Point defects in crystals that contain germanium: maximum shift of a host atom, defect formation energy and outward shift of the neighbours

This table collects calculated values for 8 point defects in crystals that contain germanium. The properties shown are maximum shift of a host atom, defect formation energy and outward shift of the neighbours, and every value comes from PET-MAD-S 1.6 calculations in UPET 0.3.1.

| crystal | crystal structure | defect | max. shift of a host atom (Å) | defect formation energy (eV) | mean outward shift of neighbours (Å) |
|---|---|---|---|---|---|
| Si3Ge4Sn | P3m1 | Si vacancy (site 1 of 3), cell of 31 atoms | 0.35 | 3.4 | -0.014 |
| SiGe9 | R3m | Ge vacancy (site 2 of 9), cell of 29 atoms | 0.42 | 2.7 | -0.344 |
| Ge | P6_3/mmc | Ge vacancy (site 2 of 2), cell of 31 atoms | 0.37 | 2.5 | -0.316 |
| SiGe2C | Cm | C vacancy (site 1 of 2), cell of 31 atoms | 0.24 | 1.0 | -0.117 |
| GeSb2Te4 | – | Sb-on-Ge antisite, sheet, cell of 28 atoms | 0.12 | 0.0 | 0.113 |
| Ge7Sn | Pmm2 | Ge-on-Sn antisite, cell of 32 atoms | 0.13 | -0.1 | -0.129 |
| Si2Ge7Sn | R3m | Ge-on-Sn antisite, cell of 40 atoms | 0.16 | -0.3 | -0.126 |
| Ge2SiN4 | Cc | Si-on-Ge antisite (site 2 of 2), cell of 28 atoms | 0.10 | -2.5 | -0.089 |

The maximum shift of a host atom and the defect formation energy tend to go together here. In most cases, a crystal whose maximum shift of a host atom is larger also has a defect formation energy that is higher, although there can be exceptions. One exception is given by the Ge-on-Sn antisite in Si2Ge7Sn and the Sb-on-Ge antisite in GeSb2Te4, with values of maximum shift of a host atom of 0.16 Å and 0.12 Å and values of defect formation energy of -0.3 eV and 0.0 eV. Here the crystal with the larger maximum shift of a host atom, the Ge-on-Sn antisite in Si2Ge7Sn, has the lower defect formation energy. The maximum shift of a host atom spans a range from 0.10 Å for the Si-on-Ge antisite in Ge2SiN4 up to 0.42 Å for the Ge vacancy in SiGe9. These are the smallest and largest values in the table.

For these defects, which are all neutral, the energies are based on exchanging atoms with the pure elements.